Calculations with PBEsol in VASP give the surface energy, mean nearest-neighbour distance and density of states near the Fermi level of the 8 films with (001) faces listed below.

| crystal | crystal structure | film | surface energy (J/m²) | mean nearest-neighbour distance (Å) | DOS within 0.2 eV of the Fermi level (states/eV per atom) |
|---|---|---|---|---|---|
| Pt(001) | fcc | 13.7 Å | 2.27 | 2.75 | 1.890 |
| Ti2N(001) | rutile | 4.5 Å | 2.91 | 1.95 | 1.059 |
| TiW2(001) | Fmmm | 13.3 Å | 3.26 | 2.67 | 1.020 |
| ReMo2(001) | Fmmm | 19.9 Å | 3.23 | 2.66 | 1.004 |
| TiCu2(001) | Cmcm | 8.7 Å | 1.84 | 2.54 | 0.713 |
| Ti2MoSi6(001) | C222 | 19.4 Å | 2.20 | 2.54 | 0.516 |
| Zn2Ni3Sn2(001) | C2/m | 14.1 Å | 1.31 | 2.45 | 0.475 |
| LuBi(001) | rock salt | 12.3 Å | 0.58 | 3.03 | 0.157 |

Pt(001) has the highest density of states near the Fermi level in the table, 1.890 states/eV per atom, and LuBi(001) has the lowest, at 0.157 states/eV per atom. The density of states near the Fermi level and the surface energy tend to rise together: a higher density of states near the Fermi level usually comes with a higher surface energy. Compare Pt(001) with TiW2(001): a higher density of states near the Fermi level for Pt(001) (1.890 states/eV per atom against 1.020 states/eV per atom) comes with a lower surface energy (2.27 J/m² against 3.26 J/m²).